**Table of density of states near the Fermi level and Fermi velocity for crystals of two elements**

Listed below are 11 crystals of two elements with their density of states near the Fermi level and Fermi velocity, as obtained from LDA calculations in SIESTA. All structures had been relaxed with r2SCAN before these calculations. The mean atomic mass is not a calculated result. It follows from the chemical formula.

```
crystal	structure	DOS within 0.2 eV of the Fermi level (states/eV per atom)	mean Fermi velocity (×10⁵ m/s)	mean atomic mass (u)
IrRu3	Imm2	0.8	5.8	123.9
Al3Rh	Cu3Au type	0.3	6.3	46.0
Cu2Ir	I4/mmm	0.9	3.8	106.4
Nb2W	I4/mmm	1.0	5.3	123.2
PtRu3	Imm2	1.1	3.9	124.6
AlW	Cmme	0.6	4.8	105.4
YGa3	Cu3Au type	0.4	7.8	74.5
PtIr	Cmmm	1.2	5.4	193.7
Pt2Si	I4/mmm	0.3	10.5	139.4
TiAl	P4/nmm	1.0	2.9	37.4
AgIr	Cmmm	1.1	3.7	150.0
```

A higher Fermi velocity mostly goes with a lower density of states near the Fermi level in this set. The tendency does not hold in every case. Compare PtIr and Cu2Ir: the former has the higher Fermi velocity (5.4 ×10⁵ m/s against 3.8 ×10⁵ m/s), but its density of states near the Fermi level is higher (1.2 states/eV per atom against 0.9 states/eV per atom). For the 4 entries that contain iridium, the mean density of states near the Fermi level is 1.0 states/eV per atom, compared with 0.7 states/eV per atom for all other entries.